Computed outward shift of the neighbours, maximum shift of a host atom and defect formation energy for a set of vanadium vacancies

Listed below are 9 vanadium vacancies with their outward shift of the neighbours, maximum shift of a host atom and defect formation energy, as obtained from r2SCAN calculations in VASP 6.6.1.

```
crystal,crystal structure,defect,mean outward shift of neighbours (Å),max. shift of a host atom (Å),defect formation energy (eV)
NbVC,P3m1,"V vacancy, cell of 26 atoms",0.08,0.1,4.56
V3Ir,Pm-3n,"V vacancy, cell of 31 atoms",-0.02,0.1,3.39
TiVC2,R-3m,"V vacancy, cell of 27 atoms",0.06,0.1,6.43
TaNbVC3,P3m1,"V vacancy, cell of 23 atoms",0.05,0.1,4.42
TaVN2,P-6,"V vacancy (site 2 of 3), cell of 35 atoms",0.07,0.1,5.15
YV2InO8,I-4,"V vacancy (site 1 of 2), cell of 23 atoms",0.21,0.3,15.53
Ta2NbVC4,Pmm2,"V vacancy, cell of 31 atoms",0.05,0.2,3.84
V2AlC,P6_3/mmc,"V vacancy, cell of 31 atoms",0.00,0.1,3.83
V3Si,Pm-3n,"V vacancy, cell of 31 atoms",0.01,0.2,1.61
```

At the upper end of the range of outward shift of the neighbours lies the V vacancy in YV2InO8 with 0.21 Å. At the lower end lies the V vacancy in V3Ir with -0.02 Å. The defect formation energy and the outward shift of the neighbours largely increase together: the larger the outward shift of the neighbours, the higher the defect formation energy in most cases. Against this tendency, the defect formation energy of the V vacancy in NbVC (4.56 eV) is lower than that of the V vacancy in TiVC2 (6.43 eV), even though the outward shift of the neighbours of the V vacancy in NbVC (0.08 Å) is larger than that of the V vacancy in TiVC2 (0.06 Å).